For 7 crystals of space group Fm-3m that contain chlorine, the density, Debye temperature and lattice parameter a were calculated with SevenNet-l3i5 using SevenNet. The results are given in the table.

```
crystal      density (g/cm³)  elastic Debye temperature (K)    a (Å)
Cs2WCl6                  3.7                           99.0  10.5803
Cs2ReCl6                 3.7                           98.4  10.6322
Rb2WCl6                  3.5                          111.0  10.2801
Cs2MoCl6                 3.2                          117.6  10.5797
K2WCl6                   3.1                          120.9  10.0697
HfTiCl6                  3.0                          277.7   9.8843
Na6Te2ClO8F              3.0                          275.1  10.8633
```

A higher Debye temperature is mostly accompanied by a lower density in this table. In the series K2WCl6 120.9 K, Rb2WCl6 111.0 K, Cs2WCl6 99.0 K, one element is replaced by the next member down its group, and the Debye temperature decreases at each step. The highest Debye temperature in the table is found for HfTiCl6, with 277.7 K. The lowest Debye temperature is that of Cs2ReCl6, with 98.4 K.